Below are 12 crystals that contain cadmium with their band gap and mean nearest-neighbour distance. The values come from PBE+D3(BJ) calculations run in GPAW 26.7.0. Unlike the other columns, the mean atomic mass needs no calculation. The formula fixes it. Band gaps calculated with PBE+D3(BJ) are usually smaller than measured ones.

<table>
<tr><th>crystal</th><th>structure</th><th>mean atomic mass (u)</th><th>band gap (eV)</th><th>mean nearest-neighbour distance (Å)</th></tr>
<tr><td>HgCdTe2</td><td>R3m</td><td>142.05</td><td>0.0</td><td>2.79</td></tr>
<tr><td>In2CdAg2S5</td><td>P3m1</td><td>71.81</td><td>0.0</td><td>2.46</td></tr>
<tr><td>ZnCdAsI</td><td>R3m</td><td>94.90</td><td>0.0</td><td>2.54</td></tr>
<tr><td>Cd2AsI</td><td>P3m1</td><td>106.66</td><td>0.0</td><td>2.68</td></tr>
<tr><td>CdCu2SnO4</td><td>P-3m1</td><td>52.78</td><td>0.0</td><td>2.12</td></tr>
<tr><td>CdAg2GeO4</td><td>P-3m1</td><td>58.10</td><td>0.0</td><td>2.20</td></tr>
<tr><td>CdS</td><td>WC type</td><td>72.23</td><td>0.0</td><td>2.74</td></tr>
<tr><td>CdO</td><td>rock salt</td><td>64.20</td><td>0.0</td><td>2.36</td></tr>
<tr><td>CdSnS2</td><td>R3m</td><td>73.81</td><td>0.6</td><td>2.54</td></tr>
<tr><td>Cd4SeS3</td><td>Cm</td><td>78.10</td><td>1.0</td><td>2.54</td></tr>
<tr><td>MgCdS2</td><td>R-3m</td><td>50.21</td><td>1.4</td><td>2.62</td></tr>
<tr><td>MgCdH4O4</td><td>C2/m</td><td>20.47</td><td>2.5</td><td>1.22</td></tr>
</table>

As a rule here, the mean atomic mass is higher in crystals whose mean nearest-neighbour distance is larger. Compare MgCdS2 with In2CdAg2S5. With 2.62 Å against 2.46 Å, MgCdS2 has the larger mean nearest-neighbour distance. Its mean atomic mass, however, is lower, at 50.21 u against 71.81 u. Compare HgCdTe2 and CdS. Their mean nearest-neighbour distances nearly match at 2.79 Å and 2.74 Å, while their mean atomic masses are 142.05 u and 72.23 u.